We calculated the minimum direct gap, energy above the bulk and mean nearest-neighbour distance of 9 single layers with PBE+D3(BJ), using VASP 6.6.1. The results are given in the table.

```
crystal        minimum direct gap (eV)  energy above the bulk (J/m²)  mean nearest-neighbour distance (Å)
CdBr2                            3.277                         0.202                                 2.80
GaIn5Se4S2                       1.795                         0.296                                 2.55
CuAgI2                           1.766                         0.337                                 2.72
ZrPCl                            2.069                         0.355                                 2.58
InSbSe3                          1.270                         0.392                                 2.77
ScBiSb2Te3Se3                    1.127                         0.418                                 2.81
GeSnSb4Te8                       0.390                         0.491                                 2.97
ScBiTe2S                         0.872                         0.607                                 2.88
ScGaO3                           1.397                         0.702                                 1.90
```

The energy above the bulk tends to fall as the minimum direct gap rises. Compare ScGaO3 and ScBiSb2Te3Se3. The minimum direct gap is 1.397 eV for ScGaO3 and 1.127 eV for ScBiSb2Te3Se3. The energy above the bulk of ScGaO3, 0.702 J/m², is nevertheless higher than that of ScBiSb2Te3Se3, 0.418 J/m². The minimum direct gap ranges from 0.390 eV for GeSnSb4Te8 to 3.277 eV for CdBr2. Averaged over the 3 crystals that contain tellurium, the minimum direct gap is 0.796 eV. The other crystals average 1.929 eV.